# Films with (11-20) faces, calculated minimum direct gap and ionisation energy

The following table contains calculated minimum direct gap and ionisation energy for 9 films with (11-20) faces. The calculations used LDA as implemented in VASP. These calculations used structures relaxed in advance with PBE.

| crystal | crystal structure | film | minimum direct gap (eV) | ionisation energy (eV) |
|---|---|---|---|---|
| MgSiO3(11-20) | R3c | 4.9 Å | 3.125 | 6.6 |
| ZnHgSe2(11-20) | P3m1 | 4.2 Å | 1.859 | 6.1 |
| Al2AsP(11-20) | R3m | 4.0 Å | 2.155 | 6.0 |
| GaAlN2(11-20) | P3m1 | 4.8 Å | 1.459 | 5.8 |
| AlIn2As3(11-20) | P3m1 | 8.5 Å | 0.980 | 5.3 |
| GaAs(11-20) | wurtzite | 12.2 Å | 0.844 | 5.2 |
| GeSn3(11-20) | P3m1 | 9.1 Å, H-capped | 0.556 | 4.8 |
| NaYO2(11-20) | R-3m | 3.4 Å | 2.668 | 4.7 |
| Sr2H3I(11-20) | P-3m1 | 8.5 Å | 2.321 | 4.0 |

For these crystals, the minimum direct gap and the ionisation energy appear unrelated. The largest and smallest values of the minimum direct gap are those of MgSiO3(11-20) (3.125 eV) and GeSn3(11-20) (0.556 eV).